For 11 crystals that contain sulfur, we collect here the effective hole mass and minimum direct gap as obtained from PBE+U calculations carried out in VASP 6.6.1. Structural relaxation had been carried out beforehand with PBEsol, and these structures were used without change.

| crystal | structure | hole mass (mₑ) | minimum direct gap (eV) |
|---|---|---|---|
| Mg2SeSO8 | Amm2 | 2.16 | 3.724 |
| ZnBe3Se2S2 | R3m | 0.45 | 2.914 |
| Cd2SeSO8 | Amm2 | 1.59 | 2.597 |
| ZnS | P6_3mc | 0.44 | 2.582 |
| MgPbSeS | P3m1 | 0.60 | 1.798 |
| CdPbSeS | P3m1 | 0.67 | 1.571 |
| CdZnS2 | P3m1 | 0.47 | 1.489 |
| ZnPbSeS | P3m1 | 0.56 | 1.477 |
| CdS | P6_3mc | 0.32 | 1.185 |
| W3MoS12 | P4 | 3.86 | 0.899 |
| HgPbSeS | P3m1 | 0.73 | 0.509 |

There is no evident connection here between the minimum direct gap and the effective hole mass. When one element is replaced by the next down its group of the periodic table, the effective hole mass rises at each step: ZnPbSeS 0.56 mₑ, CdPbSeS 0.67 mₑ, HgPbSeS 0.73 mₑ.

A calculation of this type cannot tell us whether each crystal is possible to make. Some of those listed have only been described on paper.